The table below lists 8 films with (10-10) faces that contain lead with their density of states near the Fermi level and work function. All values were calculated with PBEsol in GPAW 26.7.0.

| crystal | crystal structure | film | DOS within 0.2 eV of the Fermi level (states/eV per atom) | work function (eV) |
|---|---|---|---|---|
| Fe5Ge3Pb2(10-10) | – | 7 Å, Pb at the surface | 0.92 | 4.22 |
| CdNiSnPb(10-10) | – | 7 Å, Pb at the surface | 0.73 | 4.00 |
| RhPb(10-10) | – | 11 Å, Pb at the surface | 0.62 | 4.19 |
| La2CdPd4Pb(10-10) | P-3m1 | 12.1 Å | 0.60 | 3.38 |
| YGaPb(10-10) | P-62m | 19.9 Å | 0.58 | 3.51 |
| Rh7Ge2Pb5(10-10) | – | 11 Å, Ge at the surface | 0.58 | 4.23 |
| Rh7Si2Pb5(10-10) | – | 11 Å, Si at the surface | 0.57 | 4.29 |
| PtPb(10-10) | NiAs type | 14.9 Å | 0.56 | 4.14 |

Knowing the density of states near the Fermi level of a crystal here does not tell you much about its work function. Compare YGaPb(10-10) and Rh7Si2Pb5(10-10): with a density of states near the Fermi level of 0.58 states/eV per atom and 0.57 states/eV per atom, they are very close, yet the work function is 3.51 eV for one and 4.29 eV for the other.